### Defect formation energy and gap between filled and empty levels for a set of point defects in crystals that contain sulfur

Calculations with PBE+D3(BJ) in Quantum ESPRESSO 7.5 provide the defect formation energy and gap between filled and empty levels of the 12 point defects in crystals that contain sulfur shown in the table below.

```
crystal      crystal structure                                                                    defect  defect formation energy (eV)  gap between filled and empty levels (eV)
Sb2SeSI2                Pmn2_1                                Sb vacancy (5-fold site), cell of 23 atoms                         2.804                                      0.10
Bi2Sb2Te3S3                R3m                                Sb vacancy (site 2 of 2), cell of 29 atoms                         2.305                                      0.00
SnS2                 CdI2 type  S interstitial, +1% biaxial strain in the (0001) plane, cell of 28 atoms                         2.179                                      0.51
Sn4SeS7                     Pm                                 S vacancy (site 4 of 7), cell of 23 atoms                         1.763                                      0.42
GeS2                  P4_2/nmc                                              Ge vacancy, cell of 23 atoms                         1.698                                      0.03
SiSnSe2S2                   Pm                       S vacancy (next to 1 Si and 2 Sn), cell of 23 atoms                         1.630                                      0.39
Sb2S3                     R-3m                                 S vacancy (3-fold site), cell of 34 atoms                         1.559                                      0.38
SeS2                        C2                                         Se interstitial, cell of 25 atoms                         1.025                                      1.24
Sn2Se3S                     Pm                         Sn-on-Se antisite (site 2 of 3), cell of 24 atoms                         0.956                                      0.00
Sb4Te5S                     P1                         Sb-on-Te antisite (site 2 of 5), cell of 30 atoms                         0.723                                      0.00
Sb2TeSeS                   R3m                                        Te-on-S antisite, cell of 35 atoms                         0.354                                      0.37
Sn3SeS5                   P3m1                          Se-on-S antisite (site 1 of 5), cell of 36 atoms                         0.294                                      0.73
```

The Sb vacancy in Sb2SeSI2 stands at the upper end of the range, with a defect formation energy of 2.804 eV, and the Se-on-S antisite in Sn3SeS5 at the lower end, with 0.294 eV. Comparing the defect formation energy with the gap between filled and empty levels across the table reveals no consistent pattern. The defects considered are neutral, and their energies refer to atoms exchanged with the pure elements.